**Band gap, density and volume per atom for a set of crystals of space group I4/m**

For 15 crystals of space group I4/m we tabulate the band gap, density and volume per atom. These are computed results, obtained with LDA using CP2K 2026.2. The column of mean atomic masses needs no calculation, since it comes straight from the formula.

| crystal | band gap (eV) | mean atomic mass (u) | density (g/cm³) | volume per atom (Å³) |
|---|---|---|---|---|
| YAl4N5 | 2.3 | 27 | 4.671 | 9.486 |
| PbTiO3 | 2.0 | 61 | 7.235 | 13.911 |
| Mg5TeS4 | 1.8 | 38 | 3.298 | 19.000 |
| Ga2Te5 | 0.7 | 111 | 6.157 | 29.952 |
| In2Te5 | 0.7 | 124 | 6.268 | 32.836 |
| YIn4N5 | 0.7 | 62 | 8.070 | 12.721 |
| B2Te5 | 0.6 | 94 | 6.183 | 25.307 |
| Al4Ag | 0.0 | 43 | 4.510 | 15.890 |
| Tl2Te5 | 0.0 | 150 | 7.465 | 33.263 |
| CoNi4Si10 | 0.0 | 38 | 5.096 | 12.481 |
| Al4Co | 0.0 | 33 | 4.149 | 13.356 |
| Cd5TeS4 | 0.0 | 82 | 6.482 | 20.954 |
| YSc4N5 | 0.0 | 34 | 4.879 | 11.529 |
| Sn5TeS4 | 0.0 | 85 | 5.721 | 24.653 |
| Al4Cu | 0.0 | 34 | 3.916 | 14.543 |

The volume per atom ranges from 9.486 Å³ for YAl4N5 up to 33.263 Å³ for Tl2Te5. There is a tendency, rather than a strict rule, for a higher mean atomic mass to accompany a larger volume per atom. The trend does not hold for YIn4N5 and Mg5TeS4. Although the mean atomic mass of YIn4N5 is higher (62 u against 38 u), its volume per atom of 12.721 Å³ is smaller than the 19.000 Å³ of Mg5TeS4. Compare also CoNi4Si10 with Al4Co. Of the two, CoNi4Si10 has the higher mean atomic mass, 38 u as opposed to 33 u, and yet the smaller volume per atom, 12.481 Å³ as opposed to 13.356 Å³. Consider Ga2Te5 29.952 Å³, In2Te5 32.836 Å³, Tl2Te5 33.263 Å³. Here a single element moves down its group, and with each step the volume per atom becomes larger. If we separate out the 7 crystals that contain tellurium, their mean volume per atom comes to 26.566 Å³, compared with 12.990 Å³ for the rest.